This table holds calculated densities of states near the Fermi level for 9 crystals of three elements. The method is LDA, the program FLEUR MaX-R8.1. Before these calculations, all structures had been relaxed with PBE. Unlike the other columns, the mean atomic mass comes from the formula alone.

| crystal | structure | mean atomic mass (u) | DOS within 0.2 eV of the Fermi level (states/eV per atom) |
|---|---|---|---|
| Mg2Cu3Au | R-3m | 73 | 0.4 |
| NbMoN2 | P6_3/mmc | 54 | 0.3 |
| FeCoPt | I4mm | 103 | 1.2 |
| TiMoC2 | R-3m | 42 | 0.3 |
| Fe2CoCu | Pmmm | 59 | 1.0 |
| MnCo2Pt | P4mm | 92 | 1.4 |
| Ni2CuSn | Amm2 | 75 | 0.6 |
| ZrAl2Pb | Pmm2 | 88 | 0.5 |
| ZrW2C3 | P-3m1 | 82 | 0.5 |

The 3 crystals that contain cobalt have a mean density of states near the Fermi level of 1.2 states/eV per atom, the others one of 0.4 states/eV per atom. Crystals with a higher mean atomic mass mostly have a higher density of states near the Fermi level as well. Compare ZrAl2Pb with Fe2CoCu: mean atomic mass 88 u against 59 u, density of states near the Fermi level 0.5 states/eV per atom against 1.0 states/eV per atom. The mean atomic mass of ZrAl2Pb is higher, and still its density of states near the Fermi level is lower.